**Crystals of space group Pm that contain hydrogen: maximum zone-centre phonon frequency without LO shift and lattice parameter a**

This table covers 9 crystals of space group Pm that contain hydrogen. Their maximum zone-centre phonon frequency without LO shift and lattice parameter a were calculated in MACE at the MACE-MPA-0 level.

| crystal | max. phonon at Γ, no LO shift (cm⁻¹) | a (Å) |
|---|---|---|
| KLiTe2H2 | 2073.58 | 4.84 |
| CdSnH2O4 | 2465.62 | 4.73 |
| CdGeH2O4 | 2794.69 | 4.69 |
| CdSiH2O4 | 2894.15 | 4.65 |
| InFeH2O4 | 2677.53 | 4.59 |
| ZnSiH2O4 | 2713.05 | 4.44 |
| GdYH2O4 | 3672.68 | 4.37 |
| Cu2H2SO | 3471.40 | 4.27 |
| NaAgH2O2 | 3668.10 | 3.48 |

As the maximum zone-centre phonon frequency without LO shift rises, the lattice parameter a mostly drops, though not in every case. Despite a maximum zone-centre phonon frequency without LO shift of 2794.69 cm⁻¹, higher than the 2677.53 cm⁻¹ of InFeH2O4, CdGeH2O4 has a lattice parameter a of 4.69 Å, which is larger than the 4.59 Å of InFeH2O4. Here too the tendency fails, for CdSiH2O4 and ZnSiH2O4. CdSiH2O4 has the higher maximum zone-centre phonon frequency without LO shift (2894.15 cm⁻¹ against 2713.05 cm⁻¹), and still its lattice parameter a is larger (4.65 Å against 4.44 Å for ZnSiH2O4). The largest lattice parameter a in the table belongs to KLiTe2H2 (4.84 Å), the smallest to NaAgH2O2 (3.48 Å).

Calculations of this kind do not show whether all of these crystals can be made, and some exist only on paper.